Listed below are 8 crystals of space group Fm-3m that contain oxygen with their minimum direct gaps. The values were calculated in VASP at the LAK level. Structural relaxation had been done beforehand with r2SCAN. The column of mean atomic mass was derived from the formulas alone.

```
crystal    minimum direct gap (eV)  mean atomic mass (u)
KZr2BiO6                      1.33                  52.7
Ba2HfTiO6                     3.09                  59.7
Ba2ZrPbO6                     2.82                  66.9
Sr2ZrTiO6                     3.11                  41.0
Ba2YNbO6                      3.67                  55.2
NaHf2BiO6                     1.56                  68.5
Ba2ZrSnO6                     5.09                  58.1
KTi2BiO6                      2.29                  44.0
```

In this set of crystals, the mean atomic mass gave no clear indication of the minimum direct gap. Splitting the table into the 3 crystals that contain bismuth and the rest gave mean minimum direct gaps of 1.73 eV and 3.56 eV. Of the crystals in the table, Ba2ZrSnO6 had the largest minimum direct gap, at 5.09 eV, and KZr2BiO6 the smallest, at 1.33 eV.